Computed maximum atomic spin moment and distance to the site's neighbours of sulfur-doped crystals that contain bromine

For 10 sulfur-doped crystals that contain bromine, I calculated the maximum atomic spin moment and distance to the site's neighbours with r2SCAN in VASP, and the results are in the table below.

```
crystal      crystal structure                     defect  max. spin moment of an atom (μB)  mean distance to neighbours (Å)
RbBr                 rock salt  S-doped, cell of 32 atoms                             0.523                             3.44
SrBrF                   P4/nmm  S-doped, cell of 24 atoms                             0.520                             3.21
CsRbIBr                 P4/mmm  S-doped, cell of 32 atoms                             0.517                             3.67
K2BrCl                    R-3m  S-doped, cell of 28 atoms                             0.517                             3.25
RbKIBr                  P4/mmm  S-doped, cell of 32 atoms                             0.514                             3.37
LaBr3                   P6_3/m  S-doped, cell of 24 atoms                             0.497                             3.00
Li3BrCl2                  Immm  S-doped, cell of 30 atoms                             0.480                             2.61
Mg4AsBr3Cl2              P-62m  S-doped, cell of 30 atoms                             0.313                             2.39
CsAg2Br3                  Cmcm  S-doped, cell of 24 atoms                             0.278                             2.50
Na6BrClO2                Fm-3m  S-doped, cell of 40 atoms                             0.116                             3.06
```

In terms of maximum atomic spin moment, the range runs from 0.116 μB for S-doped Na6BrClO2 up to 0.523 μB for S-doped RbBr. There is a tendency for a larger distance to the site's neighbours to come with a larger maximum atomic spin moment. Against this, S-doped RbKIBr has a larger distance to the site's neighbours than S-doped SrBrF (3.37 Å against 3.21 Å), while its maximum atomic spin moment is smaller: 0.514 μB against 0.520 μB. On average, the maximum atomic spin moment is 0.518 μB for the 3 crystals that contain rubidium and 0.389 μB for the others.